## Maximum atomic spin moment and maximum gap near the Fermi level of point defects in crystals that contain oxygen

For 8 point defects in crystals that contain oxygen, we calculated the maximum atomic spin moment and maximum gap near the Fermi level with HSE06+D3(BJ)-ATM, using the unnamed plane-wave code. The results are collected in the table below. The calculations start from structures that had been relaxed with PBEsol.

| crystal | crystal structure | defect | max. spin moment of an atom (μB) | max. gap near the Fermi level (eV) |
|---|---|---|---|---|
| TiSi2O6 | C2 | Ga-doped, cell of 36 atoms | 0.161 | 5.5 |
| MgZnO2 | R-3m | Zn vacancy, −1.5% biaxial strain in the (0001) plane, cell of 27 atoms | 0.201 | 4.5 |
| La2O3 | P-3m1 | 16.7% Sr | 0.208 | 5.2 |
| Si2CO6 | C2 | 16.7% B | 0.221 | 7.2 |
| Ba3HfTi2O9 | Cmm2 | P-doped, cell of 30 atoms | 0.412 | 1.3 |
| LaSc2RuO6 | R3 | Sn-doped, cell of 40 atoms | 0.441 | 1.5 |
| LuGaO3 | Cm | Ga vacancy (4-fold site), cell of 29 atoms | 0.596 | 2.3 |
| Sc2Zn2GaInO8 | Cm | Sc vacancy (site 1 of 2), cell of 27 atoms | 0.727 | 1.4 |

The maximum atomic spin moment and the maximum gap near the Fermi level broadly move in opposite directions: a larger maximum atomic spin moment usually goes with a smaller maximum gap near the Fermi level. Compared with the Zn vacancy in MgZnO2, Si2CO6 with 16.7% B has a larger maximum atomic spin moment (0.221 μB versus 0.201 μB) but a maximum gap near the Fermi level that is larger (7.2 eV versus 4.5 eV), contrary to the general tendency. The maximum gap near the Fermi level ranges from 1.3 eV for P-doped Ba3HfTi2O9 to 7.2 eV for Si2CO6 with 16.7% B.